For 8 crystals that contain zinc, the density and volume per atom were calculated with r2SCAN using VASP. The results are tabulated below. Mean atomic mass was not a result of the runs. It was worked out from each formula.

| crystal | density (g/cm³) | volume per atom (Å³) | mean atomic mass (u) |
|---|---|---|---|
| Mg2ZnO3 (P3m1) | 3.799 | 11.80 | 27 |
| Zn2SiGeN4 (Pc) | 5.514 | 10.82 | 36 |
| Zn3SeS2 (Imm2) | 4.566 | 20.56 | 57 |
| ZnSn3S4 (Pm-3m) | 5.092 | 22.41 | 69 |
| ZnCdHgS3 (P3m1) | 5.560 | 23.62 | 79 |
| Mg3ZnTe4 (Cmmm) | 5.187 | 25.96 | 81 |
| ZnSnAs2 (P-4m2) | 5.490 | 25.25 | 83 |
| ZnCuTe2 (P3m1) | 5.981 | 26.66 | 96 |

The volume per atom ranged from 10.82 Å³ for Zn2SiGeN4 up to 26.66 Å³ for ZnCuTe2. In most cases, a crystal with a higher mean atomic mass also showed a larger volume per atom. One case ran the other way: Zn2SiGeN4, with the higher mean atomic mass (36 u against 27 u for Mg2ZnO3), had a volume per atom of 10.82 Å³, smaller than the 11.80 Å³ of Mg2ZnO3.